What follows are the calculated volume per atom and density of states at the Fermi level of 9 crystals that contain tellurium. The method was PBEsol, and the program was GPAW.

| crystal | volume per atom (Å³) | DOS at the Fermi level (states/eV per atom) |
|---|---|---|
| In2TeS (R-3m) | 25.13 | 0.496 |
| GeTe (NiAs type) | 26.03 | 0.167 |
| Ga2TeS (R-3m) | 20.82 | 0.418 |
| Hg2TeS (R-3m) | 23.77 | 0.542 |
| MgNiTe2 (P-4m2) | 27.31 | 0.737 |
| MgFeTe2 (P-4m2) | 30.07 | 1.560 |
| MgCoTe2 (P-4m2) | 27.42 | 1.008 |
| Cd4Te2SeS (P2/m) | 23.80 | 0.270 |
| CdTe (rock salt) | 26.80 | 0.496 |

Crystals with a higher density of states at the Fermi level tend to have a larger volume per atom as well. Compare Hg2TeS with GeTe. The density of states at the Fermi level is 0.542 states/eV per atom for Hg2TeS and 0.167 states/eV per atom for GeTe. The volume per atom is 23.77 Å³ for Hg2TeS and 26.03 Å³ for GeTe. So Hg2TeS has the higher density of states at the Fermi level but the smaller volume per atom.